### Comparing density and volume per atom across elemental crystals

The density and volume per atom shown below were not measured but calculated, with HSE06 in the unnamed code, for 12 elemental crystals.

```
crystal,structure,density (g/cm³),volume per atom (Å³)
Pt,bcc,21.212,15.271
Rh,I4/mmm,12.352,13.834
Rh,bcc,11.664,14.649
Mo,Ibam,10.159,15.683
Mo,Fddd,10.153,15.692
Ag,fcc,10.101,17.732
Cu,bcc,8.765,12.039
In,bcc,7.049,27.048
Te,P3_121,5.801,36.528
Ti,P6/mmm,4.697,16.924
Si,P6_3/mmc,2.319,20.111
Si,diamond,2.318,20.119
```

Reading down the column, we find that the volume per atom is largest for Te, at 36.528 Å³, and smallest for Cu, at 12.039 Å³. There is a clear inverse trend between the volume per atom and the density. On the whole, the crystals with a larger volume per atom show a lower density.

The comparison of Pt with Cu goes against the trend. Although Pt has the larger volume per atom of the two, 15.271 Å³ rather than 12.039 Å³, its density is higher: 21.212 g/cm³ against 8.765 g/cm³. The atoms of Pt take up more room than those of Cu, yet Pt is denser. The explanation lies in the mass: on average an atom of Pt weighs 195 u, while for Cu the figure is 64 u, and since density is mean atomic mass over volume per atom, the heavier atoms win. A second exception comes from In and Ti. Of the two, In has the larger volume per atom, 27.048 Å³ against 16.924 Å³, yet its density of 7.049 g/cm³ is higher than the 4.697 g/cm³ of Ti. Why is In denser than Ti even though each of its atoms occupies more space? Density is the mean atomic mass divided by the volume per atom, and the mean atomic mass of In is 115 u, against 48 u for Ti. The heavier atoms account for the higher density.